# Calculated minimum direct gaps of crystals that contain phosphorus

The table below collects the calculated minimum direct gaps of 7 crystals that contain phosphorus, obtained with HSE06@PBE in GPAW. All structures had first been relaxed with PBEsol. Mean atomic masses are taken from the formula rather than from the calculations.

| crystal | structure | minimum direct gap (eV) | mean atomic mass (u) |
|---|---|---|---|
| Na2PNO6 | Pm | 5.20 | 18.70 |
| LiPF4 | P-43m | 4.81 | 18.98 |
| Ca3AsPO8 | R3m | 6.43 | 27.24 |
| NaCaP | P-62m | 2.29 | 31.35 |
| Al2GaIn3P6 | P3m1 | 1.62 | 54.50 |
| AlIn3P4 | P-4m2 | 1.89 | 61.92 |
| BaZn2P2 | P-3m1 | 1.63 | 66.01 |

Across the table, the minimum direct gap is largest for Ca3AsPO8 (6.43 eV) and smallest for Al2GaIn3P6 (1.62 eV). As a rule, the minimum direct gap tends to be smaller where the mean atomic mass is higher. One exception is Ca3AsPO8: its mean atomic mass is higher than that of Na2PNO6 (27.24 u against 18.70 u), yet its minimum direct gap, 6.43 eV, is larger than that of Na2PNO6, 5.20 eV.